This table holds the defect formation energy and outward shift of the neighbours for 7 point defects in crystals that contain magnesium. None of it is measured: the numbers were computed with SevenNet-0, using SevenNet 0.13.0.

| crystal | crystal structure | defect | defect formation energy (eV) | mean outward shift of neighbours (Å) |
|---|---|---|---|---|
| MgZnO2 | I4_1/amd | O vacancy, cell of 31 atoms | 5.6 | −0.07 |
| Mg5ZnS6 | Cmmm | S vacancy (site 2 of 4), cell of 23 atoms | 2.8 | −0.07 |
| Mg2Si | antifluorite | Si vacancy, cell of 47 atoms | 1.4 | −0.03 |
| Mg2Al3GaO8 | R-3m | Ga-on-Mg antisite, cell of 28 atoms | 3.6 | 0.00 |
| MgO | rock salt | Mg vacancy, cell of 31 atoms | 2.5 | 0.11 |
| MgF2 | P4_2/mnm | Mg vacancy, cell of 23 atoms | 1.8 | 0.16 |
| RbKMg2F6 | P4/mmm | K-on-Mg antisite, cell of 30 atoms | 6.3 | 0.26 |

As far as this table goes, the defect formation energy and the outward shift of the neighbours are not related in any obvious way.

The defects are neutral, and their energies are for atoms exchanged with the pure elements.